## Work function, maximum atomic spin moment and density of states near the Fermi level in a set of films that contain cobalt

The table lists 8 films that contain cobalt. For each, it gives the work function, maximum atomic spin moment and density of states near the Fermi level. All values were calculated with r2SCAN+rVV10 in the unnamed code. The structures came from an earlier relaxation. That relaxation used PBE.

| crystal | crystal structure | film | work function (eV) | max. spin moment of an atom (μB) | DOS within 0.2 eV of the Fermi level (states/eV per atom) |
|---|---|---|---|---|---|
| Co2PdPt(110) | Pmmm | 8.7 Å | 5.00 | 2.212 | 0.90 |
| CoRh(11-20) | WC type | 8.0 Å | 4.52 | 2.273 | 0.86 |
| GaCoAgO3(100) | Pmn2_1 | 8.0 Å | 4.95 | 2.623 | 0.13 |
| Fe2CoNi(010) | Cm | 3.8 Å | 4.12 | 3.099 | 0.77 |
| FeCoNi(11-20) | P3m1 | 6.3 Å | 4.26 | 3.180 | 0.86 |
| Fe3CoNiPd(010) | Amm2 | 3.7 Å | 4.53 | 3.202 | 0.74 |
| Fe3Co2Ni(11-20) | P-3m1 | 6.0 Å | 4.99 | 3.208 | 0.50 |
| MnCo2Ni(110) | Pmm2 | 6.1 Å | 4.82 | 3.790 | 0.82 |

Among these crystals, Co2PdPt(110) has the largest work function. Fe2CoNi(010) has the smallest one. The work function and the density of states near the Fermi level show no clear relation in this table. The work function of Co2PdPt(110) is 5.00 eV. The work function of Fe3Co2Ni(11-20) is 4.99 eV, nearly the same. The density of states near the Fermi level is 0.90 states/eV per atom for Co2PdPt(110) and 0.50 states/eV per atom for Fe3Co2Ni(11-20).